For 8 crystals of three elements, the table gives the bulk modulus, mean nearest-neighbour distance and minimum optical phonon frequency as calculated with PBEsol in VASP.

\begin{tabular}{lrrrr}
\hline
crystal & structure & bulk modulus (GPa) & mean nearest-neighbour distance (Å) & min. optical phonon at Γ (cm⁻¹) \\
\hline
GeBiTe2 & P2/m & 53.49 & 3.091 & -91.0 \\
ZnBe3O4 & Amm2 & 177.95 & 1.660 & 103.9 \\
NiPdSi2 & Pmmn & 176.41 & 2.367 & 96.6 \\
HfTiC2 & P4/nmm & 254.81 & 2.160 & 127.4 \\
Mg3ZnF8 & Pmmm & 104.47 & 1.991 & 66.5 \\
Hg2TeS & R3m & 48.03 & 2.615 & 19.3 \\
Mn2ReSi & Heusler & 309.53 & 2.470 & 169.3 \\
TaAgO3 & R-3c & 198.72 & 2.066 & 55.1 \\
\hline
\end{tabular}

Mn2ReSi has the highest bulk modulus in the table (309.53 GPa), and Hg2TeS has the lowest bulk modulus (48.03 GPa). The crystals with a higher bulk modulus mostly also have a higher minimum optical phonon frequency. Compared with NiPdSi2, TaAgO3 has the higher bulk modulus (198.72 GPa against 176.41 GPa), yet its minimum optical phonon frequency is lower, at 55.1 cm⁻¹ against 96.6 cm⁻¹. Imaginary frequencies are listed as negative values. Their presence shows that the structure is unstable in the given form.